The maximum shift of a host atom and defect formation energy given here for 9 zinc vacancies come from MACE-MPA-0 calculations in MACE.

| crystal | crystal structure | defect | max. shift of a host atom (Å) | defect formation energy (eV) |
|---|---|---|---|---|
| Zn6SeS5 | P3m1 | Zn vacancy (site 4 of 6), cell of 35 atoms | 0.10 | 3.7 |
| Mg3Zn5Se4S4 | Pm | Zn vacancy (site 4 of 5), cell of 31 atoms | 0.15 | 3.1 |
| Mg3ZnS4 | Cmmm | Zn vacancy, cell of 31 atoms | 0.13 | 2.7 |
| Zn5HgSe6 | Pm | Zn vacancy (site 1 of 5), cell of 23 atoms | 0.16 | 2.5 |
| Zn4Cd3HgSe8 | R3m | Zn vacancy (site 2 of 2), cell of 31 atoms | 0.32 | 2.2 |
| Zn2TeSe | R3m | Zn vacancy (next to 3 Se and 1 Te), cell of 27 atoms | 0.17 | 1.8 |
| Y2ZnPt | P4/mmm | Zn vacancy, cell of 31 atoms | 0.05 | 1.2 |
| ZnCuAgPt | Pmm2 | Zn vacancy, cell of 31 atoms | 0.15 | 1.1 |
| LiZn3 | P6_3/mmc | Zn vacancy, cell of 23 atoms | 0.11 | 0.8 |

Of these crystals, the Zn vacancy in Zn4Cd3HgSe8 has the largest maximum shift of a host atom, at 0.32 Å, and the Zn vacancy in Y2ZnPt the smallest maximum shift of a host atom, at 0.05 Å. No clear link between defect formation energy and maximum shift of a host atom appears here. The maximum shift of a host atom averages 0.18 Å among the 5 crystals that contain selenium and 0.11 Å among the others. The energies given are for neutral defects, taking the pure elements as the source and sink of exchanged atoms.